## Crystals that contain carbon: densities of states near the Fermi level

For 12 crystals that contain carbon, densities of states near the Fermi level were calculated with r2SCAN, using the unnamed plane-wave code. The structures used here are PBEsol relaxations. Unlike the other columns, mean atomic mass needs no calculation beyond the formula.

| crystal | mean atomic mass (u) | DOS within 0.2 eV of the Fermi level (states/eV per atom) |
|---|---|---|
| Si3GeC (Cm) | 33.8 | 0.03 |
| Ge7C (Cm) | 65.1 | 0.06 |
| WMo4C5 (Amm2) | 62.8 | 0.19 |
| Zr2CS (P6_3/mmc) | 56.6 | 0.19 |
| Si6SnC3 (Cm) | 32.3 | 0.20 |
| Ta2W2CN3 (P3m1) | 98.0 | 0.24 |
| TaSiC2 (P3m1) | 58.3 | 0.25 |
| HfTa4C5 (R-3m) | 96.2 | 0.26 |
| ZrHfTa2NbC5 (Imm2) | 78.5 | 0.30 |
| TaNbC2 (R-3m) | 74.5 | 0.32 |
| ScCoBC (P4mm) | 31.7 | 0.55 |
| Ni3C (R-3c) | 47.0 | 0.62 |

Between the density of states near the Fermi level and the mean atomic mass of these crystals no clear connection appears.